Computed values for point defects in crystals that contain strontium: distance to the site's neighbours and change in volume per atom

The table lists the distance to the site's neighbours and change in volume per atom of 9 point defects in crystals that contain strontium, calculated with PBEsol in VASP.

```
crystal	crystal structure	defect	mean distance to neighbours (Å)	change in volume (%)
SrSiO3	cubic perovskite	Ga-doped, cell of 40 atoms	1.964	2.7
Sr2CuTeO6	I4/m	8.33% N	1.975	0.1
SrMg2Bi2	P-3m1	25% Sn	2.912	-0.8
SrCu2O3	Cmmm	16.7% N	1.876	0.4
SrMnSbF	P4/nmm	Al-doped, cell of 32 atoms	2.855	0.2
SrO	rock salt	12.5% Ag	2.576	-3.1
SrCuP	P6_3/mmc	Pb-doped, cell of 24 atoms	2.667	4.8
BaSrO2	C2/m	25% La, −3.6% biaxial strain in the (11-20) plane	2.476	-0.9
Na2Sr2CS	P-6	Cl-doped, cell of 36 atoms	3.139	1.1
```

The largest distance to the site's neighbours belongs to Cl-doped Na2Sr2CS, at 3.139 Å. The smallest distance to the site's neighbours belongs to SrCu2O3 with 16.7% N, at 1.876 Å. Sorting the crystals by distance to the site's neighbours leaves the change in volume per atom without any clear order, so the two appear unrelated in this set.